Table of degree of spin polarisation near the Fermi level, lattice parameter a, Fermi velocity and maximum atomic spin moment for crystals of space group Pmmm that contain platinum

This table holds 6 crystals of space group Pmmm that contain platinum. Each row gives the degree of spin polarisation near the Fermi level, lattice parameter a, Fermi velocity and maximum atomic spin moment, calculated with r2SCAN in VASP 6.6.1.

| crystal | degree of spin polarisation (%) | a (Å) | mean Fermi velocity (×10⁵ m/s) | max. spin moment of an atom (μB) |
|---|---|---|---|---|
| Co2NiPt | 64 | 2.59 | 3.554 | 2.026 |
| Fe2NiPt | 57 | 2.66 | 4.418 | 3.077 |
| MnCoPdPt | 54 | 3.64 | 4.407 | 3.994 |
| FeCoPdPt | 43 | 3.70 | 5.228 | 3.334 |
| CoPdPtW | 17 | 3.75 | 2.783 | 1.681 |
| CoPdPtRu | 7 | 3.79 | 4.228 | 2.233 |

Sort the crystals by lattice parameter a. The order by degree of spin polarisation near the Fermi level is then exactly the reverse. Co2NiPt shows the smallest lattice parameter a, 2.59 Å. CoPdPtRu shows the largest, 3.79 Å.